**Data set: surface energy and mean nearest-neighbour distance of films with (001) faces**

GPAW was used with PBE to calculate the surface energy and mean nearest-neighbour distance of the 9 films with (001) faces tabulated below.

```
crystal       crystal structure    film  surface energy (J/m²)  mean nearest-neighbour distance (Å)
GaInBi2(001)           P4_2/nmc  14.8 Å                  0.182                               3.0348
SrSi(001)                  Cmcm  16.2 Å                  0.566                               2.8422
GaAu(001)                  Pnma  12.9 Å                  0.790                               2.6509
MgGeO3(001)                C2/m  11.8 Å                  0.846                               1.8850
MgC2(001)                I4/mmm  14.1 Å                  1.015                               1.5713
TiGe2(001)                 Fddd  11.0 Å                  1.506                               2.6401
Nb(001)                     bcc  13.2 Å                  2.303                               2.7909
Ta(001)                     bcc  10.0 Å                  2.495                               2.7974
NbW(001)                 P2_1/m  15.9 Å                  2.754                               2.7194
```

Across these entries, surface energy does not follow mean nearest-neighbour distance in any obvious way. The largest mean nearest-neighbour distance in the table belongs to GaInBi2(001) (3.0348 Å), and the smallest to MgC2(001) (1.5713 Å). Although their mean nearest-neighbour distance is almost identical, 2.8422 Å for SrSi(001) and 2.7974 Å for Ta(001), the two differ markedly in surface energy: 0.566 J/m² against 2.495 J/m².